**Table of maximum gap near the Fermi level and distance to the site's neighbours: point defects in crystals that contain tungsten**

For 8 point defects in crystals that contain tungsten, the table shows maximum gap near the Fermi level and distance to the site's neighbours. These are results of PBE calculations run in Quantum ESPRESSO.

| crystal | crystal structure | defect | max. gap near the Fermi level (eV) | mean distance to neighbours (Å) |
|---|---|---|---|---|
| WTe2 | – | Sc-doped, sheet, cell of 36 atoms | 0.6 | 2.8671 |
| W3MoO12 | Pmm2 | V-doped, cell of 32 atoms | 0.5 | 1.8331 |
| WO3 | Im-3 | 25% Nb | 1.1 | 1.9699 |
| Ca2WMoO8 | I-4 | Zn-doped, cell of 24 atoms | 3.2 | 2.4850 |
| Li2CuW2O8 | P-1 | 12.5% N | 2.0 | 1.9329 |
| WMoO6 | Pc | 4.17% Cl | 1.3 | 2.4657 |
| WS2 | – | Cl-doped, sheet, cell of 36 atoms | 1.6 | 2.5189 |
| Li2HfWO6 | R3 | Pb-doped, cell of 40 atoms | 2.1 | 2.3637 |

The maximum gap near the Fermi level and the distance to the site's neighbours appear unrelated across this table. The smallest distance to the site's neighbours is that of V-doped W3MoO12, 1.8331 Å. The largest is that of Sc-doped WTe2, 2.8671 Å.